These are my PBEsol results from VASP 6.6.1 for 12 point defects in crystals that contain tungsten, listing the defect formation energy, maximum shift of a host atom and outward shift of the neighbours of each.

```
crystal     crystal structure                                                            defect  defect formation energy (eV)  max. shift of a host atom (Å)  mean outward shift of neighbours (Å)
WMoSi4                   C2/m                                Mo-on-W antisite, cell of 36 atoms                        -0.472                           0.00                                -0.003
WMo3N4                  P-3m1                                       W vacancy, cell of 31 atoms                        -0.442                           0.10                                 0.001
W2MoN3                  P-6m2                                W-on-Mo antisite, cell of 24 atoms                         0.490                           0.10                                -0.016
TaWO4                    Cmmm                                       W vacancy, cell of 23 atoms                         0.689                           0.24                                 0.152
W2Si3Ge                  P2/m  Ge-on-Si antisite (next to 1 Ge, 4 Si and 5 W), cell of 24 atoms                         0.744                           0.03                                 0.022
WMo2Si6                  C222                                       W vacancy, cell of 35 atoms                         2.679                           0.13                                -0.078
HfWC                     P3m1                                       C vacancy, cell of 26 atoms                         2.698                           0.08                                 0.033
W3MoO12                    P4                         O vacancy (site 4 of 6), cell of 31 atoms                         2.905                           0.51                                 0.510
Ti2Al12WMo             I4/mmm                               Al-on-Ti antisite, cell of 32 atoms                         3.115                           0.04                                 0.028
HfW2              cubic Laves                                       W vacancy, cell of 23 atoms                         3.885                           0.10                                -0.093
HfTiW2O8                 Cmm2                         O vacancy (site 3 of 4), cell of 23 atoms                         5.734                           0.30                                -0.139
HfWO5                    Pmma                                      Hf vacancy, cell of 27 atoms                        15.975                           0.59                                 0.068
```

As far as I can tell, the maximum shift of a host atom doesn't follow the outward shift of the neighbours here, in either direction. Averaged over the 4 crystals that contain oxygen, the outward shift of the neighbours is 0.148 Å. For the rest it is -0.013 Å. Of all the entries, the O vacancy in W3MoO12 comes out with the largest outward shift of the neighbours (0.510 Å), while the smallest outward shift of the neighbours belongs to the O vacancy in HfTiW2O8 (-0.139 Å). These are neutral defects. Their energies are for atoms exchanged with the pure elements.